The table below lists the density and volume per atom of 12 crystals of space group R-3, as calculated with PET-OMAD-S in UPET 0.3.1. Of the quantities listed, only the mean atomic mass is independent of the calculations, since it is fixed by the formula.

| crystal | density (g/cm³) | volume per atom (Å³) | mean atomic mass (u) |
|---|---|---|---|
| PdPt2Te6 | 9.70 | 24.0 | 140.24 |
| Y3Pd4 | 8.25 | 19.9 | 98.91 |
| InAg6AuS4 | 7.74 | 19.4 | 90.60 |
| Ba2LaSbO6 | 6.47 | 16.2 | 63.13 |
| Ba2LaTaO6 | 7.11 | 16.1 | 69.05 |
| HfPdO3 | 9.06 | 12.2 | 66.58 |
| HfAg2MoO6 | 8.15 | 11.9 | 58.62 |
| ZrSn3O8 | 7.07 | 11.3 | 47.95 |
| InTlB2O6 | 6.59 | 11.0 | 43.68 |
| Ru3WO8 | 8.89 | 9.6 | 51.25 |
| Li8PbO6 | 4.30 | 9.2 | 23.91 |
| C | 3.59 | 5.6 | 12.01 |

The volume per atom is largest for PdPt2Te6, at 24.0 Å³, and smallest for C, at 5.6 Å³. In general, the mean atomic mass increases with the volume per atom, although the correspondence is not strict. Ba2LaSbO6 departs from this tendency. Its volume per atom is larger than that of Ba2LaTaO6 (16.2 Å³ against 16.1 Å³), yet its mean atomic mass is lower (63.13 u against 69.05 u).